# Table of crystals of space group P6_3/mmc with their density of states near the Fermi level, shear modulus, elastic constant C44 and bulk modulus

I calculated the density of states near the Fermi level, shear modulus, elastic constant C44 and bulk modulus for 10 crystals of space group P6_3/mmc with PBEsol, using the unnamed code, and put the results in the table below.

| crystal | DOS within 0.2 eV of the Fermi level (states/eV per atom) | shear modulus (GPa) | C44 (GPa) | bulk modulus (GPa) |
|---|---|---|---|---|
| Li2AuP | 0.08 | 32.48 | 23.1 | 67 |
| SrRhAs | 0.91 | 31.16 | 28.5 | 81 |
| Sc2BiP | 0.66 | 23.58 | 62.1 | 82 |
| Mg2PtSn | 0.21 | 36.96 | 37.3 | 92 |
| Zr2AlC | 0.33 | 96.92 | 93.8 | 132 |
| Hf2AsP | 0.23 | 85.72 | 140.2 | 147 |
| Hf2GaC | 0.29 | 107.68 | 103.3 | 150 |
| V2InN | 0.77 | 92.11 | 102.7 | 172 |
| TiC | 0.12 | 80.47 | 147.0 | 208 |
| TaMoN2 | 0.27 | 263.17 | 286.3 | 367 |

There is a general tendency for the bulk modulus to be higher where the elastic constant C44 is higher, with some exceptions. One exception is Hf2AsP compared with V2InN: the elastic constant C44 of Hf2AsP is higher (140.2 GPa against 102.7 GPa), but its bulk modulus is lower, at 147 GPa against 172 GPa. At the top end for elastic constant C44 is TaMoN2 with 286.3 GPa. At the bottom is Li2AuP with 23.1 GPa.